# Outward shift of the neighbours and defect formation energy of oxygen vacancies

We calculated the outward shift of the neighbours and defect formation energy of 7 oxygen vacancies. The method was PBE. The calculations ran in SIESTA 5.4.2.

```
crystal    crystal structure                                               defect  mean outward shift of neighbours (Å)  defect formation energy (eV)
Li2CuO2                 Immm                          O vacancy, cell of 24 atoms                                 0.062                           2.4
TiIrO4                  Cmmm  O vacancy (next to 1 Ir and 2 Ti), cell of 23 atoms                                −0.026                           3.5
ReW2O9                  Cmmm            O vacancy (site 2 of 4), cell of 23 atoms                                 0.181                           4.1
Zr2HfTiO8                I-4            O vacancy (4-fold site), cell of 23 atoms                                −0.129                           5.7
Li3VO4                Pmn2_1            O vacancy (site 3 of 3), cell of 31 atoms                                 0.195                           5.8
ZrHf3O8                 Amm2            O vacancy (site 2 of 6), cell of 23 atoms                                −0.062                           6.3
Mg2ZnO3                P-3m1           O vacancy (next to 6 Mg), cell of 23 atoms                                 0.013                           6.7
```

The O vacancy in Li3VO4 has the largest outward shift of the neighbours, with 0.195 Å. The O vacancy in Zr2HfTiO8 has the smallest, with −0.129 Å. In this table the outward shift of the neighbours and the defect formation energy show no clear relation. We consider neutral defects only. The defect energies refer to exchange of atoms with the pure elements.